# Density and volume per atom of crystals that contain indium

CP2K 2026.2 was used with rev-vdW-DF2 to calculate density and volume per atom. The calculations cover 11 crystals that contain indium. The table below gives the results. The mean atomic mass is not a calculated result. It follows directly from the chemical formula.

```
crystal	structure	density (g/cm³)	volume per atom (Å³)	mean atomic mass (u)
In3SbAsP	P3m1	5.2	30.7	95.35
Al2In2SbP3	Cmm2	4.0	25.6	62.29
In4TeSeS4	P1	5.2	25.2	79.41
GaInAsP	Pmm2	4.8	25.1	72.61
Li2InPd	F-43m	6.0	16.3	58.78
In2B2SbN3	Cm	5.4	16.0	51.88
GaInN2	P-4m2	6.4	13.9	53.14
ScInN2	P4/mmm	6.3	12.3	46.95
ScInN2	Cmmm	6.4	12.3	46.95
GaIn2N3	I4/mmm	7.8	12.1	56.90
Sc2AlInN4	P2/m	5.4	11.1	35.97
```

In this table, a higher mean atomic mass tends to go with a larger volume per atom. The tendency has exceptions. Compare GaIn2N3 with In2B2SbN3. The mean atomic mass is 56.90 u for GaIn2N3 and 51.88 u for In2B2SbN3, so it is higher for GaIn2N3. The volume per atom is 12.1 Å³ for GaIn2N3 and 16.0 Å³ for In2B2SbN3, which is smaller for GaIn2N3. Consider the 3 crystals that contain phosphorus. Their volume per atom averages 27.1 Å³. The remaining crystals average 14.9 Å³. The volume per atom ranges from 11.1 Å³ for Sc2AlInN4 to 30.7 Å³ for In3SbAsP.

Calculations of this kind do not establish that a crystal can be made. Some of the crystals here exist only on paper.